We report calculated band gap, ionisation energy and electron affinity for 13 films that contain oxygen. Calculations used RPBE in Quantum ESPRESSO. The calculations used structures relaxed at the PBEsol level.

```
crystal        crystal structure                     film  band gap (eV)  ionisation energy (eV)  electron affinity (eV)
SrCa2O3(001)                   –  14 Å, Sr at the surface           1.69                     2.8                     1.1
NbNO(010)                 P2_1/c                   10.0 Å           0.74                     3.0                     2.2
HfO2(010)                 P2_1/c                   10.3 Å           1.58                     3.4                     1.8
CaO(001)                       –  14 Å, Ca at the surface           2.80                     3.9                     1.1
Ag2O(111)                  Pn-3m                   10.9 Å           0.45                     4.8                     4.3
ZrHfO4(110)               I4_1/a                    5.4 Å           2.90                     5.0                     2.1
Ca2MgO3(001)                   –  14 Å, Mg at the surface           2.98                     5.4                     2.4
MgZnO2(11-20)                R3m                    9.7 Å           2.05                     5.4                     3.3
Al3GaO6(0001)                  –   9 Å, Ga at the surface           3.99                     6.2                     2.2
ZrO2(001)                 P2_1/c                   10.4 Å           3.67                     6.9                     3.2
Al2O3(11-20)                 R-3                    4.8 Å           3.63                     6.9                     3.2
YVO4(110)               I4_1/amd                    5.0 Å           3.19                     7.4                     4.2
TiO2(100)                 rutile                   11.5 Å           2.15                     7.5                     5.4
```

A larger band gap is mostly accompanied by a higher ionisation energy. Compared with TiO2(100), Al3GaO6(0001) has a larger band gap (3.99 eV against 2.15 eV), while its ionisation energy is lower (6.2 eV against 7.5 eV). The band gap of Al3GaO6(0001), 3.99 eV, is the maximum of the set. The minimum, 0.45 eV, belongs to Ag2O(111).